**Calculated isotopically pure lattice thermal conductivity at 300 K, volume per atom, density and maximum zone-centre phonon frequency without LO shift for crystals that contain tin**

Each row gives one of 7 crystals that contain tin, with the isotopically pure lattice thermal conductivity at 300 K, volume per atom, density and maximum zone-centre phonon frequency without LO shift calculated with PBEsol in the unnamed plane-wave code.

```
crystal	lattice thermal conductivity at 300 K, single isotopes (W/(m K))	volume per atom (Å³)	density (g/cm³)	max. phonon at Γ, no LO shift (cm⁻¹)
SiGeSn (C2/m)	24.15	25.268	4.807	421.4
Si7Sn (Amm2)	40.52	21.618	3.027	485.9
SnO2 (Pbcn)	23.57	11.931	6.992	713.0
HfSn3O8 (C2/m)	23.46	12.278	7.468	745.0
HfSn3O8 (Cmmm)	25.08	12.282	7.466	748.6
Ge3SnO8 (Immm)	21.08	10.123	6.351	819.1
Si3SnO8 (C2/m)	18.75	8.828	5.188	869.2
```

Of the crystals listed, Si3SnO8 has the highest maximum zone-centre phonon frequency without LO shift, at 869.2 cm⁻¹, and SiGeSn the lowest, at 421.4 cm⁻¹. The volume per atom mostly falls as the maximum zone-centre phonon frequency without LO shift rises across the table.

HfSn3O8 (Cmmm) has a higher maximum zone-centre phonon frequency without LO shift than SnO2 (748.6 cm⁻¹ against 713.0 cm⁻¹). Its volume per atom, at 12.282 Å³, is nevertheless larger than the 11.931 Å³ of SnO2. The 3 crystals that contain silicon have a mean maximum zone-centre phonon frequency without LO shift of 592.2 cm⁻¹. The others average 756.4 cm⁻¹.